### Computed surface energy, ionisation energy and band gap: films that contain fluorine

For 10 films that contain fluorine, surface energy, ionisation energy and band gap were calculated with PBEsol in CP2K and are tabulated below.

```
crystal         crystal structure    film  surface energy (J/m²)  ionisation energy (eV)  band gap (eV)
Al4N3F3(100)                   C2  16.2 Å                    1.9                     4.8            1.7
ZrNF(001)                  P2_1/c   7.9 Å                    2.1                     3.1            1.7
ZrSiN2F2(010)                Fdd2   9.8 Å                    1.0                     6.3            2.9
NaAgH2F4(010)                C2/m   3.5 Å                    0.2                     6.2            3.2
NaZnF3(001)                  Pnma   5.4 Å                    0.5                     7.1            3.9
SrCdF4(11-20)                R-3m   7.9 Å                    0.5                     6.7            4.0
NaF(001)                rock salt  11.7 Å                    0.3                     6.7            5.8
MgF2(001)                  rutile  13.7 Å                    1.1                     7.7            5.9
BaCa2F6(10-10)              P-3m1   3.5 Å                    0.5                     8.0            5.9
SrF2(111)                fluorite  13.3 Å                    0.4                     7.7            6.5
```

For the 3 entries that contain nitrogen, the mean band gap comes to 2.1 eV, compared with 5.0 eV for the rest. Broadly, a crystal with a higher ionisation energy also has a larger band gap. This does not hold for NaZnF3(001) and NaF(001). Although NaZnF3(001) has the higher ionisation energy (7.1 eV against 6.7 eV), its band gap of 3.9 eV is smaller than the 5.8 eV of NaF(001).